Calculated density, minimum optical phonon frequency and mean nearest-neighbour distance for crystals of space group R3m

The table below lists density, minimum optical phonon frequency and mean nearest-neighbour distance for 8 crystals of space group R3m, calculated with PBEsol in the unnamed plane-wave code.

```
crystal       density (g/cm³)  min. optical phonon at Γ (cm⁻¹)  mean nearest-neighbour distance (Å)
Cd2AsCl                 4.835                             27.7                               2.5953
BaMgTi2O6               4.774                           -171.1                               1.9574
Ga4SbP3                 4.643                             43.2                               2.3830
Al5In2Sb2As5            4.500                             22.9                               2.5310
Al5AsP3N                2.804                             59.9                               2.2326
Cd2PCl                  4.445                             33.2                               2.5215
Cd2SbCl                 4.911                             16.8                               2.7447
Si7Sn                   3.029                             58.5                               2.3731
```

Density generally runs against minimum optical phonon frequency: crystals whose minimum optical phonon frequency is higher mostly have a lower density. Compare Cd2AsCl and BaMgTi2O6: Cd2AsCl has the higher minimum optical phonon frequency (27.7 cm⁻¹, -171.1 cm⁻¹), yet its density of 4.835 g/cm³ is higher than that of BaMgTi2O6, 4.774 g/cm³. Of all entries, Al5AsP3N shows the highest minimum optical phonon frequency and BaMgTi2O6 the lowest: 59.9 cm⁻¹ against -171.1 cm⁻¹. Imaginary phonon frequencies appear in the table with a negative sign. One such frequency is enough to show that this form of the structure is not stable.